## Computed volume per atom and band gap for crystals of space group R-3m that contain sulfur

The table lists 9 crystals of space group R-3m that contain sulfur. For each crystal it gives the volume per atom and band gap. All values were calculated with r2SCAN+D3(BJ) in GPAW.

```
crystal  volume per atom (Å³)  band gap (eV)
GaS                    21.693           1.98
NaBiS2                 23.349           1.81
Bi2TeS2                28.715           1.37
Bi2S3                  26.047           0.97
Sb2S3                  24.111           0.53
TiS2                   20.767           0.15
TaS2                   19.687           0.00
NbS2                   19.688           0.00
CuS2                   15.994           0.00
```

Crystals with a larger band gap mostly have a larger volume per atom as well. This is a tendency, not a strict rule. GaS and Bi2S3 go against this tendency. GaS has the larger band gap, 1.98 eV against 0.97 eV. Yet its volume per atom is smaller, 21.693 Å³ against 26.047 Å³.

Consider the 3 crystals that contain bismuth. On average their volume per atom is 26.037 Å³. The other crystals average 20.323 Å³. Of all crystals here, Bi2TeS2 has the largest volume per atom. Its value is 28.715 Å³. The smallest volume per atom is that of CuS2, at 15.994 Å³.